Below are shear modulus, bulk modulus and Debye temperature for 10 crystals that contain phosphorus, as obtained from calculations with PBEsol in ABINIT.

| crystal | structure | shear modulus (GPa) | bulk modulus (GPa) | elastic Debye temperature (K) |
|---|---|---|---|---|
| B3PN2 | I-4m2 | 254 | 274 | 1451.7 |
| GaB3P4 | P-43m | 111 | 139 | 779.1 |
| AlB3P4 | P-43m | 102 | 136 | 833.4 |
| AlBP2 | P-4m2 | 75 | 115 | 702.4 |
| AlGa2P2N | I-4m2 | 56 | 105 | 486.3 |
| Al3P2N | P3m1 | 48 | 102 | 558.7 |
| Ga3BP4 | P-43m | 64 | 99 | 506.3 |
| Al6SbP5 | P3m1 | 40 | 79 | 451.7 |
| Ga2InP3 | I-4m2 | 44 | 78 | 372.7 |
| KSnP | P6_3mc | 20 | 31 | 254.8 |

The highest Debye temperature in the table belongs to B3PN2 (1451.7 K), the lowest to KSnP (254.8 K). A higher bulk modulus mostly goes with a higher Debye temperature in this table. GaB3P4 and AlB3P4 do not follow this tendency. GaB3P4 has the higher bulk modulus (139 GPa against 136 GPa), but its Debye temperature is lower (779.1 K against 833.4 K). The mean Debye temperature is 854.6 K among the 5 crystals that contain boron and 424.8 K among the rest.